# Films with (101) faces: density of states near the Fermi level and surface energy

Calculations with LDA, performed in VASP, yield the density of states near the Fermi level and surface energy of the 7 films with (101) faces listed below.

```
crystal       crystal structure   film  DOS within 0.2 eV of the Fermi level (states/eV per atom)  surface energy (J/m²)
CuO(101)               P4_2/mmc  7.5 Å                                                      0.682                  0.924
Ta2Si(101)               I4/mcm  5.8 Å                                                      0.838                  2.919
YTi2Ga4(101)             I4/mmm  8.3 Å                                                      0.783                  1.607
Fe2B(101)                I4/mcm  7.9 Å                                                      1.007                  3.540
Na2Au(101)               I4/mcm  4.3 Å                                                      0.357                  0.482
Hf2Si(101)               I4/mcm  8.0 Å                                                      0.726                  2.488
Ta2Ni(101)               I4/mcm  3.8 Å                                                      1.110                  3.021
```

- The surface energy and the density of states near the Fermi level tend to rise together across the table.
- An exception is Fe2B(101) compared with Ta2Ni(101). Although Fe2B(101) has the higher surface energy, 3.540 J/m² against 3.021 J/m², its density of states near the Fermi level of 1.007 states/eV per atom is lower than the 1.110 states/eV per atom of Ta2Ni(101).
- The surface energy ranges from 0.482 J/m² for Na2Au(101) to 3.540 J/m² for Fe2B(101).